Survey of lattice parameter a, effective hole mass and minimum direct gap in crystals of space group R3m that contain selenium

Using SIESTA with vdW-DF-C09, we computed the lattice parameter a, effective hole mass and minimum direct gap for a set of 6 crystals of space group R3m that contain selenium, listed in the table that follows.

```json
[
  {"crystal": "InBiTeSe2", "a (Å)": 4.19, "hole mass (mₑ)": 0.3, "minimum direct gap (eV)": 0.521},
  {"crystal": "Al2TeSe", "a (Å)": 3.93, "hole mass (mₑ)": 0.3, "minimum direct gap (eV)": 1.281},
  {"crystal": "Cd5SeS4", "a (Å)": 4.17, "hole mass (mₑ)": 0.3, "minimum direct gap (eV)": 0.781},
  {"crystal": "Mg4SnTeSe4", "a (Å)": 4.01, "hole mass (mₑ)": 0.6, "minimum direct gap (eV)": 1.505},
  {"crystal": "LiSbSeO", "a (Å)": 3.68, "hole mass (mₑ)": 0.6, "minimum direct gap (eV)": 1.958},
  {"crystal": "GeBi2Te2Se2", "a (Å)": 4.23, "hole mass (mₑ)": 1.0, "minimum direct gap (eV)": 0.538}
]
```

There is a general tendency for a larger lattice parameter a to come with a smaller minimum direct gap, with some exceptions. An exception to this trend shows up with Mg4SnTeSe4 and Al2TeSe. Although Mg4SnTeSe4 has the larger lattice parameter a of the two (4.01 Å against 3.93 Å), its minimum direct gap is larger, at 1.505 eV against 1.281 eV. LiSbSeO stands out with the largest minimum direct gap in the table (1.958 eV), and InBiTeSe2 has the smallest minimum direct gap (0.521 eV).